### Table of effective hole mass and minimum direct gap for crystals that contain lead

SIESTA 5.4.2 calculations with AM05 gave the effective hole mass and minimum direct gap of the 9 crystals that contain lead in the table. The calculations use structures relaxed previously with r2SCAN. The mean atomic mass is taken from the formula, not computed.

```
crystal      structure  mean atomic mass (u)  hole mass (mₑ)  minimum direct gap (eV)
WPbO4            P2_13                 75.84            4.24                    4.445
Si2GePbO8         P3m1                 38.67            2.14                    0.716
In2Pb3O6        I4/mmm                 86.11            1.25                    1.331
Ba2TiPbO6       P4/mmm                 62.57            1.22                    1.073
Ba3Ta2PbO9    P6_3/mmc                 75.01            0.90                    3.207
ZrTiSnPb3O9         Cm                 68.23            0.72                    2.849
Ti2SnPb3O9          Cm                 65.34            0.64                    2.613
NbAlPb2O6         Amm2                 63.03            0.49                    1.444
ZrTiPb2O6       P4/mmm                 64.95            0.44                    2.227
```

Crystals with a higher mean atomic mass tend to have a larger minimum direct gap. Not every pair fits. Although the mean atomic mass of In2Pb3O6 is higher than that of ZrTiSnPb3O9 (86.11 u, 68.23 u), its minimum direct gap, 1.331 eV, is smaller than the 2.849 eV of ZrTiSnPb3O9. Of all entries, WPbO4 reaches the largest minimum direct gap, 4.445 eV, while Si2GePbO8 has the smallest minimum direct gap, 0.716 eV.